Point defects in crystals that contain ruthenium: change in volume per atom and distance to the site's neighbours

For 7 point defects in crystals that contain ruthenium, the change in volume per atom and distance to the site's neighbours were computed at the SevenNet-l3i5 level with SevenNet. The table gives the results.

```
crystal       crystal structure                                                             defect  change in volume (%)  mean distance to neighbours (Å)
Ru                          hcp                                                           4.17% Co                 -0.83                             2.68
Al2NiRu                  P4/mmm                                                             25% Pd                 -0.26                             2.75
NiRuSi4                    Cmmm  Ir-doped, +3% biaxial strain in the (110) plane, cell of 24 atoms                  0.06                             2.50
Co3Ru                  P6_3/mmc                                         Pd-doped, cell of 24 atoms                  0.99                             2.60
NbRuO4                     Cmmm                                          F-doped, cell of 24 atoms                  1.02                             2.21
RuMoN2                 P6_3/mmc                                                           12.5% Sn                  1.17                             2.22
Al7Co2Cu2Ru4                 Cm                                                             25% Mo                  2.09                             2.82
```

Of all entries, Al7Co2Cu2Ru4 with 25% Mo has the largest change in volume per atom, 2.09 %, and Ru with 4.17% Co the smallest, -0.83 %. In these data, the distance to the site's neighbours does not follow the change in volume per atom in any clear way.